Table of net spin moment per atom and density of states near the Fermi level for crystals of three elements

This table gives net spin moment per atom and density of states near the Fermi level for 8 crystals of three elements. Calculations done in SIESTA 5.4.2 at the optB88-vdW level. Crystal structures: relaxed with PBE+D3(BJ) first. The values here were calculated on those.

```
crystal,structure,net moment per atom (μB),DOS within 0.2 eV of the Fermi level (states/eV per atom)
VWS4,P-6m2,0.10,0.376
VPtSe4,P-3m1,0.21,0.453
VPtTe4,P2/m,0.27,0.613
V2TeS3,P3m1,0.21,0.676
Fe4Te3Se,P4mm,1.00,0.711
VAsBr,P3m1,0.25,0.713
VPBr,P3m1,0.33,0.724
Mn4Te3Se,P4mm,0.75,0.732
```

The density of states near the Fermi level of Mn4Te3Se is the highest here, 0.732 states/eV per atom. That of VWS4 is the lowest, 0.376 states/eV per atom. Crystals with a higher density of states near the Fermi level mostly have a larger net spin moment per atom too. Not without exceptions. Compare VPBr and Fe4Te3Se. VPBr has the higher density of states near the Fermi level, 0.724 states/eV per atom against 0.711 states/eV per atom. But its net spin moment per atom is smaller, 0.33 μB against 1.00 μB. Average density of states near the Fermi level: 0.683 states/eV per atom over the 4 crystals that contain tellurium, 0.567 states/eV per atom over all others. VPBr and Mn4Te3Se barely differ in density of states near the Fermi level (0.724 states/eV per atom, 0.732 states/eV per atom). In net spin moment per atom they are well apart (0.33 μB, 0.75 μB).